Below are the distance to the site's neighbours, change in volume per atom, gap between filled and empty levels and substitution energy of 6 lanthanum-doped crystals. Each value was computed with r2SCAN+D3(BJ) in the unnamed plane-wave code.

```
crystal  crystal structure                      defect  mean distance to neighbours (Å)  change in volume (%)  gap between filled and empty levels (eV)  substitution energy (eV)
ThBaBr6               Pmma  La-doped, cell of 32 atoms                           3.1602                  0.70                                     0.000                       1.2
YCuO2                 R-3m  La-doped, cell of 28 atoms                           2.4126                  2.47                                     2.903                       0.6
ScNbO4                P2/c  La-doped, cell of 24 atoms                           2.3837                  4.15                                     3.946                       0.6
HfSe2            CdI2 type  La-doped, cell of 27 atoms                           2.9194                  2.46                                     0.000                       0.4
MgZn2O3               Pmm2  La-doped, cell of 48 atoms                           2.2629                  3.19                                     0.000                       0.1
SrO2                  Cmcm  La-doped, cell of 36 atoms                           2.4776                  0.59                                     1.658                      −1.9
```

The change in volume per atom ranges from 0.59 % for La-doped SrO2 to 4.15 % for La-doped ScNbO4. As a rule, a larger change in volume per atom goes with a smaller distance to the site's neighbours, though not in every case.

Compare La-doped ThBaBr6 (change in volume per atom 0.70 %, distance to the site's neighbours 3.1602 Å) with La-doped SrO2 (change in volume per atom 0.59 %, distance to the site's neighbours 2.4776 Å). The change in volume per atom is larger for La-doped ThBaBr6, but the distance to the site's neighbours is larger, contrary to the tendency. Although the change in volume per atom of La-doped YCuO2 (2.47 %) is close to that of La-doped HfSe2 (2.46 %), the distance to the site's neighbours of La-doped YCuO2 is 2.4126 Å, clearly different from the 2.9194 Å of La-doped HfSe2. All defects considered are neutral. Their energies are given for atoms exchanged with the pure elements.